What follows is a set of 13 point defects in crystals that contain scandium, with the gap between filled and empty levels, defect formation energy, outward shift of the neighbours and maximum shift of a host atom of each worked out by calculation with PBEsol in VASP.

| crystal | crystal structure | defect | gap between filled and empty levels (eV) | defect formation energy (eV) | mean outward shift of neighbours (Å) | max. shift of a host atom (Å) |
|---|---|---|---|---|---|---|
| Sc2CdO4 | spinel | Sc-on-Cd antisite, cell of 28 atoms | 0.000 | -3.6 | -0.157 | 0.158 |
| RbMg4ScAs4 | P2/m | Sc-on-Mg antisite (7-fold site), cell of 30 atoms | 0.000 | -0.5 | 0.013 | 0.175 |
| Sc2AlGaN4 | P3m1 | N vacancy (next to 4 Sc), cell of 31 atoms | 0.000 | 4.5 | 0.024 | 0.120 |
| YSc3InN5 | Cm | N vacancy (next to 4 Sc and 2 Y), cell of 29 atoms | 0.000 | 3.8 | 0.086 | 0.127 |
| Sc3AlN4 | C2/m | Sc vacancy (site 1 of 2), cell of 31 atoms | 0.000 | 9.1 | 0.136 | 0.197 |
| Sc3AlGaN5 | I4mm | Sc-on-Al antisite, cell of 50 atoms | 0.211 | -2.1 | 0.081 | 0.120 |
| ScAl2GaO6 | Cm | Al vacancy (site 1 of 2), cell of 29 atoms | 0.214 | 12.6 | 0.223 | 0.589 |
| ScBiTeO2 | Fmm2 | Bi-on-Sc antisite, −2% biaxial strain in the (110) plane, cell of 25 atoms | 0.728 | 4.9 | 0.071 | 0.101 |
| ScInN2 | R-3m | Sc-on-In antisite, cell of 32 atoms | 1.011 | -4.2 | -0.038 | 0.058 |
| Sc3Al2InN6 | C2 | Sc-on-Al antisite (site 2 of 2), cell of 36 atoms | 1.125 | -1.5 | 0.075 | 0.079 |
| Sc3In2N5 | C2/m | In-on-Sc antisite (site 2 of 2), cell of 30 atoms | 1.464 | 4.5 | 0.044 | 0.055 |
| ScAl3N4 | Pm-3m | Al-on-Sc antisite, cell of 32 atoms | 2.360 | -0.1 | -0.078 | 0.078 |
| Sc3BiO6 | R3 | Sc-on-Bi antisite, cell of 40 atoms | 3.224 | -5.6 | -0.173 | 0.283 |

The Al vacancy in ScAl2GaO6 has the largest outward shift of the neighbours in the table, 0.223 Å, and the Sc-on-Bi antisite in Sc3BiO6 the smallest outward shift of the neighbours, -0.173 Å. The outward shift of the neighbours and the defect formation energy move together for most of these crystals, a larger outward shift of the neighbours generally coming with a higher defect formation energy.

The comparison of the Sc-on-Al antisite in Sc3AlGaN5 with the N vacancy in Sc2AlGaN4 goes against the trend. With 0.081 Å to 0.024 Å, the Sc-on-Al antisite in Sc3AlGaN5 has the larger outward shift of the neighbours, but with -2.1 eV to 4.5 eV, its defect formation energy is the lower of the two. If the table is split in two, the 3 crystals that contain gallium average 0.109 Å in outward shift of the neighbours, while the remaining ones average -0.002 Å.

Each defect carries no charge, and its energy assumes that atoms are exchanged with the pure elements.